The table below lists the band gap and effective hole mass of 10 crystals of space group R3, calculated with LAK in VASP. The relaxation of the structures was done separately, with PBE, before these calculations. The mean atomic mass column does not come from the calculations but from the chemical formula.

```
crystal     band gap (eV)  hole mass (mₑ)  mean atomic mass (u)
NaLiTaNbO6           3.78             2.6                    40
Mg2SiGeO6            5.41             2.2                    25
Zr3Si3N8             3.02             2.0                    34
Al3BiO6              3.38             1.9                    39
ScFeBi2O6            2.15             1.7                    61
Mg2TiGeO6            3.84             1.7                    27
ScBBi2O6             3.44             1.4                    57
NaLiTaNbS6           1.25             1.1                    50
Na2TaNbS6            1.29             1.0                    51
Ag6BiSbSe6           1.19             0.5                   104
```

- The smallest effective hole mass belongs to Ag6BiSbSe6, at 0.5 mₑ. The largest belongs to NaLiTaNbO6, at 2.6 mₑ.
- Looking down the columns, the crystals with the larger band gap usually also have the larger effective hole mass.
- Compare Mg2TiGeO6 and Zr3Si3N8: the band gap is larger for Mg2TiGeO6 (3.84 eV, against 3.02 eV), but the effective hole mass is smaller (1.7 mₑ, against 2.0 mₑ).
- With band gaps of 3.78 eV and 3.84 eV, NaLiTaNbO6 and Mg2TiGeO6 hardly differ in this respect. In effective hole mass, though, they are clearly apart: 2.6 mₑ for NaLiTaNbO6 and 1.7 mₑ for Mg2TiGeO6.